Using r2SCAN in the unnamed plane-wave code, we calculated the band gap and refractive index of 12 crystals that contain oxygen, which the table below summarizes.

```
crystal              structure  band gap (eV)  long-wavelength refractive index
Al2O3                     C2/m           5.55                              1.72
KCaCO3F                  P-6m2           4.97                              1.53
La3YO6                      Cm           4.30                              2.09
Ba2SrCaNb2O9             P-3m1           3.44                              2.04
HfSnO4                      Cm           3.32                              1.93
ZrSiO4                  P2_1/c           3.11                              2.08
SrO                   P6_3/mmc           3.03                              1.78
SnSiO4                      P2           2.90                              1.73
BaTiO3                     R3m           2.87                              2.29
RbTaO3        cubic perovskite           2.52                              2.27
Sr2TiO4                 I4/mmm           2.43                              2.13
ThSO                    P4/nmm           1.53                              2.59
```

Where the band gap is larger, the refractive index is usually lower. La3YO6 departs from this trend. Its band gap is larger than that of SnSiO4 (4.30 eV against 2.90 eV), yet its refractive index is higher (2.09 against 1.73). The band gap spans from 1.53 eV for ThSO to 5.55 eV for Al2O3.